## Crystals that contain ruthenium: calculated density of states near the Fermi level, degree of spin polarisation near the Fermi level and maximum atomic spin moment

For 15 crystals that contain ruthenium, the density of states near the Fermi level, degree of spin polarisation near the Fermi level and maximum atomic spin moment were calculated with r2SCAN, using GPAW. The results are given in the following table. The crystal structures had been relaxed beforehand with PBEsol.

| crystal | DOS within 0.2 eV of the Fermi level (states/eV per atom) | degree of spin polarisation (%) | max. spin moment of an atom (μB) |
|---|---|---|---|
| FeRuBi2O6 (R3) | 0.4 | 99.8 | 3.903 |
| FeRuO3 (R3c) | 0.4 | 88.9 | 3.789 |
| MnRuAs (P-62m) | 0.3 | 53.6 | 3.767 |
| MnCoRu2 (P3m1) | 0.9 | 12.4 | 2.894 |
| Co2Ni3PdRu2 (Pmm2) | 0.8 | 31.8 | 2.036 |
| Co2NiRu (P3m1) | 1.0 | 27.4 | 1.982 |
| CoRu (P4/nmm) | 1.1 | 27.2 | 1.884 |
| Ba2SrRuS6 (R-3) | 0.6 | 61.8 | 1.729 |
| AlCoNiRu (F-43m) | 0.7 | 42.1 | 1.560 |
| AlCoCuRu (F-43m) | 0.9 | 72.5 | 1.476 |
| Ba2SrRuO6 (R-3) | 0.5 | 100.0 | 1.435 |
| CoRuSi (half-Heusler) | 0.7 | 6.1 | 1.301 |
| AlNiRhRu (F-43m) | 0.5 | 38.5 | 1.089 |
| AlCuRu (Imma) | 0.6 | 28.1 | 0.889 |
| Ba2TaRuO6 (Fm-3m) | 0.3 | 99.8 | 0.778 |

Among the crystals in the table, 7 contain cobalt. Their mean density of states near the Fermi level was 0.9 states/eV per atom, while that of the others was 0.5 states/eV per atom. In most cases, a higher density of states near the Fermi level was accompanied by a lower degree of spin polarisation near the Fermi level. An exception to this tendency was AlCoCuRu: its density of states near the Fermi level was higher than that of AlCuRu (0.9 states/eV per atom against 0.6 states/eV per atom), yet its degree of spin polarisation near the Fermi level was higher (72.5 % against 28.1 %). A further exception was Ba2SrRuO6, which had a higher density of states near the Fermi level than MnRuAs (0.5 states/eV per atom against 0.3 states/eV per atom), yet its degree of spin polarisation near the Fermi level of 100.0 % was higher than that of MnRuAs, at 53.6 %.